### Surface energy and mean nearest-neighbour distance of films that contain strontium

The following table holds calculated surface energy and mean nearest-neighbour distance for 10 films that contain strontium. We run all calculations with MACE-MPA-0 in MACE.

```
crystal         crystal structure    film  surface energy (J/m²)  mean nearest-neighbour distance (Å)
SrTe(110)               rock salt   7.1 Å                   0.63                               3.2996
Sr2HfSnO6(100)               I4/m  11.4 Å                   1.17                               2.1382
Sr2AlO4(001)               I4/mmm  12.4 Å                   0.63                               2.1227
BaSrCuO3(100)                C2/m  19.5 Å                   0.43                               2.1890
SrHfO3(100)                I4/mcm  11.6 Å                   1.19                               2.1359
Sr2LiReO6(100)               I4/m   8.3 Å                   0.95                               1.9720
SrI2(100)                    Pnma  18.9 Å                   0.06                               3.3366
Sr4Sb2O(100)               I4/mmm  12.3 Å                   0.63                               2.8463
Sr2AgO4(001)               I4/mmm  18.7 Å                   0.62                               2.1883
Sr3Al2O6(101)              I4/mmm   3.7 Å                   0.86                               2.0069
```

As a rule, where the mean nearest-neighbour distance is larger, the surface energy is lower. The tendency does not hold for SrTe(110) and BaSrCuO3(100). With 3.2996 Å against 2.1890 Å, SrTe(110) has the larger mean nearest-neighbour distance, yet its surface energy (0.63 J/m²) is higher than that of BaSrCuO3(100) (0.43 J/m²). At the top of the range for surface energy stands SrHfO3(100) with 1.19 J/m². At the bottom stands SrI2(100) with 0.06 J/m². SrTe(110) and SrI2(100) have nearly the same mean nearest-neighbour distance (3.2996 Å and 3.3366 Å), but clearly different surface energies (0.63 J/m² and 0.06 J/m²).